Below are the outward shift of the neighbours, defect formation energy and maximum shift of a host atom for 9 hafnium vacancies in crystals that contain sulfur. I computed every value with PET-OMat-S+D3(BJ) in UPET.

```
crystal,crystal structure,defect,mean outward shift of neighbours (Å),defect formation energy (eV),max. shift of a host atom (Å)
Hf3Se2S4,P-3m1,"Hf vacancy (next to 6 S), cell of 35 atoms",-0.013,9.166,0.1
Hf3SeS5,P31m,"Hf vacancy, cell of 26 atoms",0.068,7.831,0.6
HfSeS,P2/m,"Hf vacancy (next to 4 S and 2 Se), −3% biaxial strain in the (100) plane, cell of 23 atoms",0.066,7.269,0.5
Zr2Hf3SeS9,Cm,"Hf vacancy (next to 4 S and 2 Se), cell of 29 atoms",0.084,7.264,0.8
ZrHf3S8,C2/m,"Hf vacancy (site 2 of 2), cell of 23 atoms",0.020,7.089,0.8
ZrHf2Se5S,P3m1,"Hf vacancy (site 2 of 2), cell of 35 atoms",-0.053,7.051,0.1
Hf3Se5S,P3m1,"Hf vacancy (site 3 of 3), cell of 62 atoms",-0.024,6.969,0.1
ZrHfSeS3,P3m1,"Hf vacancy, cell of 23 atoms",0.167,6.499,1.1
Hf2Sn2SeS7,Cm,"Hf vacancy, cell of 23 atoms",0.041,6.181,0.9
```

Where the outward shift of the neighbours is larger, the maximum shift of a host atom is usually larger too. The rule is not strict. One exception is the Hf vacancy in Hf3SeS5: its outward shift of the neighbours is larger than that of the Hf vacancy in Hf2Sn2SeS7 (0.068 Å against 0.041 Å), yet its maximum shift of a host atom is smaller (0.6 Å against 0.9 Å). The Hf vacancy in HfSeS and the Hf vacancy in ZrHf3S8 also go against the trend. The Hf vacancy in HfSeS has the larger outward shift of the neighbours of the two (0.066 Å against 0.020 Å), but its maximum shift of a host atom is smaller than that of the Hf vacancy in ZrHf3S8 (0.5 Å against 0.8 Å).

These are neutral defects, and their energies assume atoms are exchanged with the pure elements.